## Computed volume per atom and minimum direct gap for crystals of space group Cmmm that contain fluorine

The table below lists the volume per atom and minimum direct gap of 8 crystals of space group Cmmm that contain fluorine, calculated with PBE+D3(BJ) in GPAW 26.7.0. You can get the mean atomic mass from the formula alone, without any calculation of the crystal.

| crystal | volume per atom (Å³) | mean atomic mass (u) | minimum direct gap (eV) |
|---|---|---|---|
| TiBr2F2 | 24.46 | 49 | 0.67 |
| GaAuF4 | 15.42 | 57 | 0.33 |
| AlCuF4 | 12.25 | 28 | 0.59 |
| SiGeN2F2 | 10.27 | 28 | 1.91 |
| HfI2F2 | 31.35 | 94 | 1.61 |
| AuBiF4 | 19.43 | 80 | 0.60 |
| TiSnF8 | 13.14 | 32 | 3.67 |
| TaAsF8 | 15.33 | 41 | 2.80 |

HfI2F2 has the largest volume per atom, 31.35 Å³, and SiGeN2F2 the smallest, 10.27 Å³. Where the mean atomic mass is higher, the volume per atom is usually larger too. An exception is GaAuF4: its mean atomic mass is higher than that of TiBr2F2 (57 u against 49 u), yet its volume per atom is smaller (15.42 Å³ against 24.46 Å³).